## A data brief on crystals that contain phosphorus: density and volume per atom

Listed here are 13 crystals that contain phosphorus together with their density and volume per atom. The values come from PBEsol calculations run in CP2K 2026.2. The column for mean atomic mass needs no calculation, since the formula determines it.

```
crystal        structure  mean atomic mass (u)  density (g/cm³)  volume per atom (Å³)
BP           zinc blende                 20.89            2.999                 11.57
Al4PN3                Pm                 22.62            2.980                 12.60
LaP            rock salt                 84.94            5.210                 27.07
AgPO3              Fd-3m                 37.37            6.303                  9.85
Ga4As3P            P-43m                 66.83            4.966                 22.35
AlGa4P5             Imm2                 46.07            3.746                 20.42
AlGa3PN3              Pm                 38.64            4.817                 13.32
GaIn4As3P2           R3m                 81.57            5.109                 26.51
Bi2Sb2P3I3            Cm                113.51            6.011                 31.36
Na2Ta2P3Cl3         Amm2                 60.72            4.992                 20.20
Al3InSbAsP2         Pmm2                 56.80            3.805                 24.79
AlBP2               C2/m                 24.93            2.847                 14.54
GaIn2Sb2P          I-4m2                 95.64            5.289                 30.03
```

On the whole, the density and the mean atomic mass rise together: a higher density mostly goes with a higher mean atomic mass. The trend does not hold for AgPO3 and Ga4As3P. Although AgPO3 has a higher density (6.303 g/cm³ versus 4.966 g/cm³), its mean atomic mass is lower, at 37.37 u compared with 66.83 u. Ga4As3P is the less dense of the two even though its atoms are heavier. The reason is that they take up more room, 22.35 Å³ per atom against 9.85 Å³ for AgPO3, and density is mean atomic mass over volume per atom. The 5 crystals that contain aluminium have a mean density of 3.639 g/cm³, while the others have a mean of 5.110 g/cm³.